The table holds 13 crystals of four elements. It lists their median optical transition energy and refractive index at 589 nm. VASP 6.6.1 was used to compute these with r2SCAN (shifted to the DD-RSH-CAM gap).

```
crystal             median optical transition energy (eV)  refractive index at 589 nm
Sr2TaAlO6 (Fm-3m)                                    12.6                       1.915
BaHfP2O8 (P-3m1)                                     15.9                       1.575
Li2TaBiO6 (R3)                                        8.5                       2.179
Sr2TaAlO6 (P4/mmm)                                   12.1                       1.940
Sc2TaNbO8 (P2)                                       10.4                       2.065
BaHfAs2O8 (P-3m1)                                    14.1                       1.626
BaHfN2O8 (P-3m1)                                     14.5                       1.655
Y2TaNbO8 (P2)                                        11.4                       2.007
Mg2SiSnAs4 (I-4)                                      4.4                       3.691
TaNbIn2O8 (P2)                                       10.5                       2.019
TaNbAl2O8 (P2)                                       11.6                       2.018
BaHfSb2O8 (P-3m1)                                    12.3                       1.681
Li8GeSnO8 (Amm2)                                     14.0                       1.597
```

Of all crystals here, Mg2SiSnAs4 has the highest refractive index at 589 nm. Its value is 3.691. The lowest refractive index at 589 nm is that of BaHfP2O8, at 1.575. The median optical transition energy mostly falls as the refractive index at 589 nm grows. A few crystals may break this pattern.

Compare BaHfN2O8 with Li8GeSnO8. The refractive index at 589 nm is higher for BaHfN2O8, at 1.655 against 1.597. The median optical transition energy of BaHfN2O8, 14.5 eV, is nevertheless higher than that of Li8GeSnO8, 14.0 eV. Only one element differs along BaHfN2O8 1.655, BaHfP2O8 1.575, BaHfAs2O8 1.626, BaHfSb2O8 1.681. It moves down its group. The refractive index at 589 nm does not follow a single direction.